# Calculated net spin moments per atom for crystals of four elements

This table covers 11 crystals of four elements. Listed are net spin moments per atom, calculated at the r2SCAN level with VASP. The calculations used structures previously relaxed with PBE+U. Mean atomic mass is taken from the formula and is not an output of the calculations.

\begin{tabular}{lrrr}
\hline
crystal & structure & mean atomic mass (u) & net moment per atom (μB) \\
\hline
CrFeBi2O6 & R3 & 62.18 & 0.000 \\
NaNiSiO4 & P2\_12\_12\_1 & 24.82 & 0.000 \\
KCdFeF6 & Imma & 35.70 & 0.000 \\
K2Mn2Sn2O7 & P-31m & 41.34 & 0.000 \\
Ca2NiSi2O7 & P-42\_1m & 25.58 & 0.167 \\
Sr3Ti4Cr2O15 & C2 & 33.26 & 0.167 \\
Cs2NiGe2O6 & C222\_1 & 51.43 & 0.182 \\
NaCrAg4O4 & Pmmn & 57.05 & 0.280 \\
Sr2MnAl3O8 & P2\_1 & 31.37 & 0.286 \\
VMn3Hg2O8 & P-1 & 53.21 & 0.999 \\
ZnFe8Co3O16 & P-4m2 & 33.75 & 1.101 \\
\hline
\end{tabular}

Mean atomic mass does not follow net spin moment per atom in any clear way across this table.